Change in volume per atom, distance to the site's neighbours and maximum gap near the Fermi level, calculated for point defects in crystals that contain selenium

For 14 point defects in crystals that contain selenium, change in volume per atom, distance to the site's neighbours and maximum gap near the Fermi level were calculated with PBEsol in VASP, and the table gives the results.

| crystal | crystal structure | defect | change in volume (%) | mean distance to neighbours (Å) | max. gap near the Fermi level (eV) |
|---|---|---|---|---|---|
| TlBiTeSe | R3m | As-doped, cell of 28 atoms | -3.12 | 3.0559 | 0.3 |
| CrAgSe2 | R3m | Rb-doped, cell of 28 atoms | 3.99 | 3.0145 | 0.3 |
| AlCuSe2 | I-42d | Cl-doped, cell of 32 atoms | 1.14 | 3.0124 | 0.6 |
| NaInSe2 | R-3m | As-doped, cell of 28 atoms | 0.27 | 2.8816 | 0.8 |
| Zn3Te2Se | Cm | 8.33% Ga | 1.16 | 2.6774 | 0.7 |
| Cd4Se3S | Pm | 8.33% As | -0.20 | 2.5790 | 0.4 |
| MgCd5Se4S2 | P3m1 | 6.67% Ga | -0.32 | 2.5206 | 0.6 |
| ZnCd4Se5 | I-4m2 | 4% P | -0.56 | 2.4737 | 0.5 |
| CdPbSe2 | P6_3mc | Al-doped, cell of 32 atoms | -0.08 | 2.4233 | 0.9 |
| NbAg3Se4 | P-43m | P-doped, cell of 32 atoms | -0.70 | 2.4135 | 1.2 |
| Cs2SiSe4 | C2/m | Ga-doped, cell of 28 atoms | -0.81 | 2.4132 | 1.6 |
| Zn6TeSeS4 | R3 | Al-doped, cell of 24 atoms | 1.53 | 2.3865 | 1.3 |
| Zn8Se3S5 | P3m1 | 20% P | 0.11 | 2.3550 | 0.5 |
| Zn2SeS | R3m | 25% P | -0.02 | 2.3016 | 1.3 |

The largest distance to the site's neighbours is that of As-doped TlBiTeSe, at 3.0559 Å, and the smallest is that of Zn2SeS with 25% P, at 2.3016 Å. Crystals with a larger maximum gap near the Fermi level mostly have a smaller distance to the site's neighbours. An exception is As-doped NaInSe2. Its maximum gap near the Fermi level, 0.8 eV, is larger than that of Zn8Se3S5 with 20% P, 0.5 eV, but its distance to the site's neighbours, 2.8816 Å, is larger than the 2.3550 Å of Zn8Se3S5 with 20% P. The 5 crystals that contain sulfur have a mean distance to the site's neighbours of 2.4285 Å, the others one of 2.7073 Å.